The longitudinal speed of sound and transverse speed of sound shown here for 6 crystals that contain calcium are calculated values. UPET was used, with PET-OMAD-S as the method.

| crystal | structure | longitudinal speed of sound (km/s) | transverse speed of sound (km/s) |
|---|---|---|---|
| CaAs3 | C2/m | 4.1 | 2.345 |
| Ca2GaSb | Amm2 | 4.1 | 2.355 |
| CaCu4Pt | P-6m2 | 4.5 | 2.351 |
| CaZnAsF | P4/nmm | 4.7 | 2.606 |
| BaCaMg4As4 | P2/m | 4.9 | 2.906 |
| Ca2PCl | R-3m | 5.2 | 3.020 |

When the crystals are compared by transverse speed of sound, those with the higher values are mostly found to have a higher longitudinal speed of sound too. This does not hold for every pair. Ca2GaSb has a higher transverse speed of sound than CaCu4Pt (2.355 km/s against 2.351 km/s), but a lower longitudinal speed of sound (4.1 km/s against 4.5 km/s). Of all crystals in the table, CaAs3 has the lowest transverse speed of sound (2.345 km/s) and Ca2PCl the highest (3.020 km/s).